Computed change in volume per atom and distance to the site's neighbours for point defects in crystals that contain silicon

The table below lists the calculated change in volume per atom and distance to the site's neighbours of 14 point defects in crystals that contain silicon. All values were obtained with MACE-MPA-0 in MACE.

\begin{tabular}{lrrrr}
\hline
crystal & crystal structure & defect & change in volume (\%) & mean distance to neighbours (Å) \\
\hline
SiGeSn4N8 & Pm & 25\% Al & -7.96 & 1.8886 \\
SiO2 & P4\_32\_12 & 25\% B & -6.69 & 1.4611 \\
SiGe2C & P3m1 & Ga-doped, cell of 36 atoms & -0.56 & 1.9153 \\
Si13Ge3 & R3m & As-doped, cell of 32 atoms & -0.28 & 2.4564 \\
Si9Ge & R3m & As-doped, cell of 40 atoms & 0.12 & 2.4565 \\
CoNi3Si8 & Pmmm & Mn-doped, cell of 24 atoms & 0.18 & 2.3525 \\
SiGe3Sn2 & P3m1 & 5.56\% In & 0.29 & 2.6318 \\
SiGe & zinc blende & V-doped, cell of 54 atoms & 0.38 & 2.4493 \\
NiSi2 & fluorite & Ga-doped, cell of 24 atoms & 0.62 & 2.4088 \\
Ni3Si & Cu3Au type & Mn-doped, cell of 32 atoms & 0.76 & 2.5054 \\
BaSi2 & Pnma & 6.25\% Cl & 1.46 & 3.1438 \\
TiSi2 & Cmcm & In-doped, cell of 30 atoms & 1.84 & 2.8451 \\
NiSi & P2\_13 & 25\% Ge & 4.03 & 2.4604 \\
SiGe6Sn5 & P3m1 & 16.7\% Sb & 4.42 & 2.8067 \\
\hline
\end{tabular}

The distance to the site's neighbours and the change in volume per atom largely move together, so a larger distance to the site's neighbours mostly comes with a larger change in volume per atom. An exception is As-doped Si9Ge: its distance to the site's neighbours is larger than that of Ga-doped NiSi2 (2.4565 Å against 2.4088 Å), yet its change in volume per atom is smaller (0.12 % against 0.62 %).

As-doped Si13Ge3 and Mn-doped CoNi3Si8 likewise do not follow the pattern: with a distance to the site's neighbours of 2.4564 Å, As-doped Si13Ge3 lies above Mn-doped CoNi3Si8 at 2.3525 Å, but the change in volume per atom of As-doped Si13Ge3, −0.28 %, is smaller than the 0.18 % found for Mn-doped CoNi3Si8. The largest distance to the site's neighbours in the table belongs to BaSi2 with 6.25% Cl (3.1438 Å), and the smallest belongs to SiO2 with 25% B (1.4611 Å). The distance to the site's neighbours of SiGeSn4N8 with 25% Al (1.8886 Å) is close to that of Ga-doped SiGe2C (1.9153 Å), whereas their change in volume per atom is clearly different (−7.96 % and −0.56 %).